## Computed mean nearest-neighbour distance and surface energy of films with (110) faces

I calculated mean nearest-neighbour distance and surface energy for 10 films with (110) faces with MACE-MPA-0, using MACE. The results are collected in the table below.

| crystal | crystal structure | film | mean nearest-neighbour distance (Å) | surface energy (J/m²) |
|---|---|---|---|---|
| Mo(110) | bcc | 15.6 Å | 2.699 | 2.756 |
| Ta(110) | bcc | 11.7 Å | 2.827 | 2.206 |
| Ti(110) | fcc | 14.3 Å | 2.821 | 1.884 |
| TaFeSb(110) | half-Heusler | 14.7 Å | 2.513 | 1.613 |
| AlCoNi(110) | half-Heusler | 3.9 Å | 2.323 | 1.407 |
| HfTiN2(110) | P4/mmm | 6.6 Å | 2.159 | 1.337 |
| K2Zn6O7(110) | P4_2/mnm | 7.7 Å | 2.029 | 0.800 |
| ScAsO4(110) | I4_1/amd | 4.8 Å | 1.789 | 0.698 |
| SrCaTe2(110) | P4/mmm | 9.7 Å | 3.222 | 0.297 |
| RbAu(110) | CsCl type | 8.9 Å | 3.571 | 0.176 |

The mean nearest-neighbour distance and the surface energy do not appear to be related in any clear way here. The largest value of mean nearest-neighbour distance in this set, 3.571 Å, is that of RbAu(110). The smallest, 1.789 Å, is that of ScAsO4(110).